For 7 crystals that contain titanium, we calculate the net spin moments per atom with PBEsol, running the calculations in GPAW 26.7.0, and collect the results in the table below. The formula alone fixes the mean atomic mass, so this column is not a computed result.

```
crystal,structure,mean atomic mass (u),net moment per atom (μB)
TiTa2VGe4,P2/m,94,0.08
ZrTiSe4,P4/mmm,76,0.09
Ti2FeSeS2,C2,49,0.00
La2TiNiO6,P4/mmm,48,0.04
TiTaNbVO8,Pmm2,42,0.21
Ti3CrCu2S8,R-3m,41,0.19
TiCr2S4,C2/m,40,0.84
```

TiCr2S4 has the largest net spin moment per atom in the table, 0.84 μB, while Ti2FeSeS2 has the smallest, 0.00 μB. Sort the crystals by net spin moment per atom, and their mean atomic masses mostly run the other way. With a net spin moment per atom of 0.08 μB, TiTa2VGe4 outranks Ti2FeSeS2 at 0.00 μB. Its mean atomic mass, however, comes out higher: 94 u for TiTa2VGe4 against 49 u for Ti2FeSeS2.